The table lists the minimum optical phonon frequency, band gap, maximum zone-centre phonon frequency without LO shift and lattice parameter a of 7 crystals with the wurtzite structure, calculated with PBEsol+D3(BJ) in GPAW 26.7.0.

```
crystal  min. optical phonon at Γ (cm⁻¹)  band gap (eV)  max. phonon at Γ, no LO shift (cm⁻¹)  a (Å)
CdSe                                  29          0.601                                 195.8   4.25
GaSb                                  32          0.174                                 233.5   4.26
GaAs                                  50          0.599                                 277.9   3.97
ZnO                                   85          0.719                                 545.0   3.21
InN                                   82          0.000                                 579.9   3.51
GaN                                  132          1.840                                 713.6   3.21
BN                                   470          4.929                                1125.5   2.53
```

Crystals with a larger lattice parameter a tend to have a lower minimum optical phonon frequency. The tendency does not hold for GaSb and CdSe. The lattice parameter a of GaSb is larger, 4.26 Å against 4.25 Å, but its minimum optical phonon frequency, 32 cm⁻¹, is higher than that of CdSe, 29 cm⁻¹. The mean lattice parameter a is 3.08 Å among the 3 crystals that contain nitrogen and 3.92 Å among the others. At 4.26 Å, the lattice parameter a of GaSb is the largest in the set. That of BN, 2.53 Å, is the smallest.

The band gaps from PBEsol+D3(BJ) are, as a rule, underestimates of the measured values.